Calculations with PET-MAD-S 1.6 in UPET 0.3.1 give the minimum optical phonon frequency, density and volume per atom of the 13 crystals that contain arsenic shown in the table. The mean atomic mass follows from the formula alone and is not computed.

| crystal | structure | mean atomic mass (u) | min. optical phonon at Γ (cm⁻¹) | density (g/cm³) | volume per atom (Å³) |
|---|---|---|---|---|---|
| MoAs | I4_1md | 85 | 123.91 | 8.7 | 16.2 |
| LaCuAsCl | R3m | 78 | 29.58 | 3.9 | 33.3 |
| AlIn2AsN2 | P3m1 | 60 | 25.61 | 5.7 | 17.5 |
| Ga4B2As3N3 | Cm | 47 | −70.41 | 5.3 | 14.9 |
| ZnSn5BiAsP2 | Amm2 | 100 | −58.59 | 6.1 | 27.4 |
| K2SnAs2 | Ibam | 69 | 41.40 | 3.4 | 34.1 |
| B3As2P | Imm2 | 36 | 183.82 | 4.6 | 13.0 |
| In6SbAs2P3 | P31m | 88 | 48.76 | 5.2 | 28.0 |
| InHgAsS3 | Cc | 81 | 24.05 | 5.3 | 25.4 |
| AlB3AsN3 | P3m1 | 22 | −54.93 | 4.2 | 8.6 |
| Al6GaAs7 | R3m | 54 | 38.17 | 3.9 | 22.9 |
| GaBAs2 | R3m | 58 | 92.43 | 5.3 | 18.0 |
| Cu3AsSe3S | R3m | 67 | 69.19 | 5.4 | 20.6 |

The minimum optical phonon frequency is highest for B3As2P and lowest for Ga4B2As3N3, at 183.82 cm⁻¹ and −70.41 cm⁻¹ respectively. The minimum optical phonon frequency and the volume per atom show no clear relation in this table.

Negative entries in the phonon table are to be read as imaginary frequencies. An imaginary frequency indicates that the structure, as given, is not stable.